**Density, lattice parameter a and formation energy for crystals of space group Pm-3**

Calculations with SevenNet-l3i5 in SevenNet supplied the density, lattice parameter a and formation energy shown here for 9 crystals of space group Pm-3. Unlike the other columns, the mean atomic mass comes directly from the formula, not from calculation.

| crystal | mean atomic mass (u) | density (g/cm³) | a (Å) | formation energy (eV/atom) |
|---|---|---|---|---|
| Ti6InSn | 65 | 5.998 | 5.2435 | -0.2698 |
| Cr6AlSi | 46 | 6.441 | 4.5570 | -0.2972 |
| V6InSn | 67 | 7.242 | 4.9817 | 0.0380 |
| V6FePd | 58 | 7.337 | 4.7311 | -0.1507 |
| NaLuPd6O8 | 60 | 8.147 | 5.8146 | -1.0918 |
| Mn6FeNi | 56 | 8.159 | 4.4880 | -0.0154 |
| Nb6HgSn | 110 | 9.598 | 5.3331 | -0.0305 |
| Ta6AgAu | 174 | 15.903 | 5.2559 | 0.1229 |
| InW6Sn | 167 | 16.278 | 5.1470 | 0.3646 |

Values of density range from 5.998 g/cm³ for Ti6InSn up to 16.278 g/cm³ for InW6Sn. Sorting by density shows a tendency: the higher the density, the higher the formation energy, with some departures. For NaLuPd6O8 (density 8.147 g/cm³, formation energy -1.0918 eV/atom) and Ti6InSn (density 5.998 g/cm³, formation energy -0.2698 eV/atom), the tendency fails: the higher density belongs to NaLuPd6O8, yet its formation energy is lower. For NaLuPd6O8 and Mn6FeNi, the density hardly differs (8.147 g/cm³ against 8.159 g/cm³), while the formation energy does (-1.0918 eV/atom against -0.0154 eV/atom).